### Crystals that contain gadolinium, formation energy, volume per atom and net spin moment per atom

Below are formation energy, volume per atom and net spin moment per atom for 11 crystals that contain gadolinium. The values were computed with PBE+U, using VASP 6.6.1. Mean atomic mass is fixed by the formula and is not a calculated quantity.

```
crystal             formation energy (eV/atom)  mean atomic mass (u)  volume per atom (Å³)  net moment per atom (μB)
Gd2TiS3O2 (Pbam)                        -2.704                    61                  21.5                     0.000
BaGd2Te4 (Pnma)                         -1.786                   137                  36.9                     0.000
BaGdMn2O5 (P4/mmm)                      -2.780                    54                  13.9                     0.222
GdYV2O8 (I-4m2)                         -3.192                    40                  14.0                     0.583
GdTlW2O8 (C2/c)                         -2.506                    71                  14.3                     0.583
Ba3GdInS6 (R-3c)                        -2.072                    80                  27.3                     0.636
Gd2Fe3Si6 (Cmmm)                        -0.373                    59                  16.1                     1.090
GdCuPbSe3 (Pnma)                        -1.236                   111                  25.2                     1.167
GdPt3B (P6/mmm)                         -0.739                   151                  16.3                     1.444
Gd2Be2O5 (C2/c)                         -3.455                    46                  10.8                     1.556
Gd5Zn4Ir2 (Pbam)                        -0.478                   130                  22.7                     3.320
```

Crystals with a higher mean atomic mass mostly have a higher formation energy as well. BaGd2Te4 and Gd2Fe3Si6 depart from this. The mean atomic mass of BaGd2Te4 is higher (137 u against 59 u), but its formation energy is lower (-1.786 eV/atom against -0.373 eV/atom). The highest formation energy belongs to Gd2Fe3Si6, at -0.373 eV/atom. The lowest belongs to Gd2Be2O5, at -3.455 eV/atom. The 5 crystals that contain oxygen have a mean formation energy of -2.927 eV/atom, the others one of -1.114 eV/atom.